Here are volume per atom and minimum direct gap for 7 crystals of space group P6_3/mmc. The calculations used MS2 and were carried out in VASP 6.6.1.

```
crystal  volume per atom (Å³)  minimum direct gap (eV)
Si                       20.0                     1.69
PbS                      32.1                     1.55
Li3N                      8.2                     2.46
Li3P                     14.1                     2.41
BaLiBi                   32.9                     0.69
BaLiSb                   31.5                     1.05
C                         5.6                     5.98
```

A larger minimum direct gap tends to go with a smaller volume per atom. Compare PbS with BaLiSb. The minimum direct gap of PbS, 1.55 eV, is larger than the 1.05 eV of BaLiSb. The volume per atom of PbS, 32.1 Å³, is larger than the 31.5 Å³ of BaLiSb. This goes against the tendency.